# Data set of crystals with the wurtzite structure with lattice parameters a

Listed below are the lattice parameters a of 12 crystals with the wurtzite structure, as calculated with SevenNet-l3i5 in SevenNet. Of the listed quantities, only the mean atomic mass is not a calculated result, since the formula fixes it.

```
crystal  a (Å)  mean atomic mass (u)
CuF       2.81                    41
NbN       3.20                    53
SnC       3.58                    65
CdO       3.69                    64
GaP       3.89                    50
LiCl      3.95                    21
BeTe      3.99                    68
AlAs      4.05                    51
GaSb      4.38                    96
AlSb      4.40                    74
SiPb      4.47                   118
MgTe      4.62                    76
```

The largest lattice parameter a in the table belongs to MgTe, at 4.62 Å, and the smallest to CuF, at 2.81 Å. As a tendency, lattice parameter a and mean atomic mass rise together. Entries with a larger lattice parameter a generally show a higher mean atomic mass.

Not every pair follows this. LiCl has a larger lattice parameter a than NbN, 3.95 Å against 3.20 Å, yet its mean atomic mass is lower: 21 u against 53 u. A close match in lattice parameter a does not mean a close match in mean atomic mass. LiCl has 3.95 Å and BeTe 3.99 Å, yet the mean atomic mass is 21 u for the one and 68 u for the other.